### Results for crystals with the zinc-blende structure, minimum direct gaps

Below, the minimum direct gaps of 8 crystals with the zinc-blende structure are shown. These values were obtained from PBE+D3(BJ) calculations in Quantum ESPRESSO 7.5. The crystal structures were relaxed beforehand with PBE. This is a different method. The mean atomic mass was not calculated here. It is given by the chemical formula alone.

```
crystal  mean atomic mass (u)  minimum direct gap (eV)
SiC                      20.0                      4.5
AlN                      20.5                      4.0
ZnS                      48.7                      2.0
GaN                      41.9                      1.6
AgI                     117.4                      1.3
AgCl                     71.7                      1.3
AgBr                     93.9                      1.1
CdTe                    120.0                      0.6
```

At the top of the range in minimum direct gap stands SiC, with 4.5 eV. At the bottom stands CdTe, with 0.6 eV. On the whole, the minimum direct gap is smaller in crystals whose mean atomic mass is higher. The trend is not without exceptions. ZnS is an exception. Its mean atomic mass is higher than that of GaN (48.7 u against 41.9 u). Yet its minimum direct gap, 2.0 eV, is larger than that of GaN, 1.6 eV.